This table brings together the density of states near the Fermi level and defect formation energy of 6 point defects in crystals that contain lead. The numbers come from calculations with PBEsol in SIESTA.

| crystal | crystal structure | defect | DOS within 0.4 eV of the Fermi level (states/eV per atom) | defect formation energy (eV) |
|---|---|---|---|---|
| RuPbO4 | P-42_1m | Pb-on-Ru antisite, cell of 24 atoms | 0.40 | 2.00 |
| KPb2 | cubic Laves | K vacancy, cell of 23 atoms | 0.42 | 1.86 |
| Pt10Si2SnPb | Pmmm | Pt vacancy (site 4 of 4), cell of 27 atoms | 0.24 | 1.26 |
| Na4AuPd3Pb4 | C222 | Pd-on-Na antisite, cell of 24 atoms | 0.39 | 0.84 |
| Ge3Pb | P-4m2 | Ge-on-Pb antisite, cell of 32 atoms | 0.12 | 0.04 |
| SiGe2Pb | P-4m2 | O interstitial, cell of 33 atoms | 0.10 | -2.42 |

Crystals with a higher defect formation energy mostly have a higher density of states near the Fermi level as well, though the trend is not strict. Compare the Pb-on-Ru antisite in RuPbO4 with the K vacancy in KPb2: the defect formation energy is higher for the Pb-on-Ru antisite in RuPbO4 (2.00 eV against 1.86 eV), while the density of states near the Fermi level is lower (0.40 states/eV per atom against 0.42 states/eV per atom). At the top of the range, the density of states near the Fermi level of the K vacancy in KPb2 is highest, at 0.42 states/eV per atom. At the bottom sits the O interstitial in SiGe2Pb, with 0.10 states/eV per atom. Defect energies are for neutral defects, with atoms exchanged with the pure elements.